### Films with (11-20) faces that contain chlorine: surface energy and mean nearest-neighbour distance

Table contents: surface energy and mean nearest-neighbour distance of 13 films with (11-20) faces that contain chlorine, from MACE-MPA-0 calculations performed with MACE 0.3.16.

| crystal | crystal structure | film | surface energy (J/m²) | mean nearest-neighbour distance (Å) |
|---|---|---|---|---|
| Ba2PCl(11-20) | R-3m | 9.2 Å | 0.57 | 3.1042 |
| K3BrCl2(11-20) | P-6m2 | 6.7 Å | 0.28 | 3.0586 |
| Tl3ICl2(11-20) | P-6m2 | 6.9 Å | 0.13 | 3.0201 |
| Cs6IClO2(11-20) | P-6m2 | 8.1 Å | 0.08 | 3.0155 |
| Na3BrCl2(11-20) | P-6m2 | 6.0 Å | 0.29 | 2.7318 |
| Cs2GaAgCl6(11-20) | P-3m1 | 14.8 Å | 0.12 | 2.6466 |
| Mg2PCl(11-20) | P-6m2 | 9.0 Å | 0.29 | 2.5837 |
| Cd2AsCl(11-20) | P3m1 | 4.5 Å | 0.08 | 2.5795 |
| LiInAsCl(11-20) | R3m | 4.2 Å | 0.37 | 2.4226 |
| LiCl(11-20) | wurtzite | 13.7 Å | 0.20 | 2.3585 |
| CuCl(11-20) | wurtzite | 7.7 Å | −0.01 | 2.2631 |
| LiYNCl(11-20) | R3m | 3.5 Å | 0.88 | 2.1448 |
| Li5NCl2(11-20) | R-3m | 9.0 Å | 0.51 | 2.1444 |

The surface energy of LiYNCl(11-20), 0.88 J/m², is the maximum of the set. The minimum, −0.01 J/m², belongs to CuCl(11-20). Mean nearest-neighbour distance and surface energy show no systematic correlation here. Mean surface energy: 0.49 J/m² for the 4 crystals that contain lithium, 0.20 J/m² for the rest. Mean nearest-neighbour distance is almost the same for LiYNCl(11-20) and Li5NCl2(11-20) (2.1448 Å, 2.1444 Å), whereas their surface energy values are 0.88 J/m² and 0.51 J/m².